Table of volume per atom, formation energy and density for crystals of two elements

Below are 12 crystals of two elements. Their volume per atom, formation energy and density were computed at the MACE-MPA-0 level with MACE.

| crystal | structure | volume per atom (Å³) | formation energy (eV/atom) | density (g/cm³) |
|---|---|---|---|---|
| GeO2 | P6_3/mmc | 21.4 | −1.6858 | 2.712 |
| Mg2Ni | P6_222 | 17.3 | −0.1706 | 3.430 |
| TiAs | P6_3/mmc | 17.6 | −0.8666 | 5.792 |
| GeC | WC type | 11.7 | 1.6111 | 6.005 |
| Cu2O | Pn-3m | 13.2 | −0.4886 | 6.011 |
| HfS2 | Pca2_1 | 19.8 | −1.4017 | 6.772 |
| Ti3W | P4/mmm | 16.7 | 0.0504 | 8.142 |
| FeNi2 | Pmmm | 11.3 | −0.0480 | 8.512 |
| FeCo4 | I4/mmm | 11.2 | 0.0290 | 8.635 |
| AgPd | R-3m | 16.5 | −0.0539 | 10.784 |
| CoRu2 | CdI2 type | 13.1 | 0.1722 | 10.998 |
| TiW3 | R-3m | 16.0 | −0.0744 | 15.534 |

The largest volume per atom in the table belongs to GeO2, at 21.4 Å³. The smallest belongs to FeCo4, at 11.2 Å³. Compare any two crystals in the table. In most cases, the one with the higher formation energy has the smaller volume per atom. An example against the trend is Ti3W compared with Cu2O. With 0.0504 eV/atom against −0.4886 eV/atom, Ti3W has the higher formation energy. Its volume per atom, however, is larger: 16.7 Å³ against 13.2 Å³.